Table of Poisson's ratio, shear modulus, mean nearest-neighbour distance and minimum direct gap for crystals that contain oxygen

This table gives the Poisson's ratio, shear modulus, mean nearest-neighbour distance and minimum direct gap for 6 crystals that contain oxygen. The values come from calculations with HSE06+D3(BJ), done in the unnamed plane-wave code.

```
crystal    structure  Poisson's ratio  shear modulus (GPa)  mean nearest-neighbour distance (Å)  minimum direct gap (eV)
TeCO             R3m             0.23                 4.67                                 1.41                    3.906
PH13C16O2        P-1             0.32                 4.60                                 1.18                    1.851
CSO              R3m             0.27                 3.25                                 1.29                    6.249
NiO2          P6_3mc             0.23                54.36                                 1.84                    2.926
PH2C8OF3         P-1             0.31                 4.60                                 1.30                    2.267
SeCO             R3m             0.25                 3.88                                 1.33                    5.312
```

As a tendency, the Poisson's ratio is lower in crystals whose mean nearest-neighbour distance is larger. This does not hold for every pair. Compare PH2C8OF3 with CSO. The mean nearest-neighbour distance is larger for PH2C8OF3 (1.30 Å) than for CSO (1.29 Å). Still, the Poisson's ratio of PH2C8OF3 is higher, at 0.31 against 0.27.